Electron affinity and mean nearest-neighbour distance of sheets that contain molybdenum

14 sheets that contain molybdenum were calculated with LDA in SIESTA 5.4.2. The table gives their electron affinity and mean nearest-neighbour distance.

```json
[
  {"crystal": "ZrMo2O8", "form": "single layer", "electron affinity (eV)": 5.8, "mean nearest-neighbour distance (Å)": 1.783},
  {"crystal": "Mo2SeS3", "form": "2 layers", "electron affinity (eV)": 4.7, "mean nearest-neighbour distance (Å)": 2.410},
  {"crystal": "MoS2", "form": "4 layers", "electron affinity (eV)": 4.6, "mean nearest-neighbour distance (Å)": 2.389},
  {"crystal": "WMoS4", "form": "3 layers", "electron affinity (eV)": 4.5, "mean nearest-neighbour distance (Å)": 2.390},
  {"crystal": "MoSe2", "form": "5 layers", "electron affinity (eV)": 4.5, "mean nearest-neighbour distance (Å)": 2.527},
  {"crystal": "NbReMo2S8", "form": "single layer", "electron affinity (eV)": 4.4, "mean nearest-neighbour distance (Å)": 2.383},
  {"crystal": "MoTe4Br", "form": "single layer", "electron affinity (eV)": 4.4, "mean nearest-neighbour distance (Å)": 2.777},
  {"crystal": "Mo2Se3S", "form": "2 layers", "electron affinity (eV)": 4.1, "mean nearest-neighbour distance (Å)": 2.457},
  {"crystal": "WMoTe4", "form": "2 layers", "electron affinity (eV)": 4.0, "mean nearest-neighbour distance (Å)": 2.717},
  {"crystal": "WMoSe4", "form": "single layer", "electron affinity (eV)": 4.0, "mean nearest-neighbour distance (Å)": 2.530},
  {"crystal": "WMoSe2S2", "form": "single layer", "electron affinity (eV)": 4.0, "mean nearest-neighbour distance (Å)": 2.432},
  {"crystal": "MoTe2", "form": "single layer", "electron affinity (eV)": 3.9, "mean nearest-neighbour distance (Å)": 2.716},
  {"crystal": "W2MoSe6", "form": "single layer", "electron affinity (eV)": 3.9, "mean nearest-neighbour distance (Å)": 2.532},
  {"crystal": "W2MoTe6", "form": "single layer", "electron affinity (eV)": 3.8, "mean nearest-neighbour distance (Å)": 2.717}
]
```

The mean nearest-neighbour distance ranges from 1.783 Å for ZrMo2O8 to 2.777 Å for MoTe4Br. The electron affinity and the mean nearest-neighbour distance tend to move in opposite directions across the table. Compare MoTe4Br with W2MoSe6: electron affinity 4.4 eV and 3.9 eV, mean nearest-neighbour distance 2.777 Å and 2.532 Å. Here the larger electron affinity comes with the larger mean nearest-neighbour distance.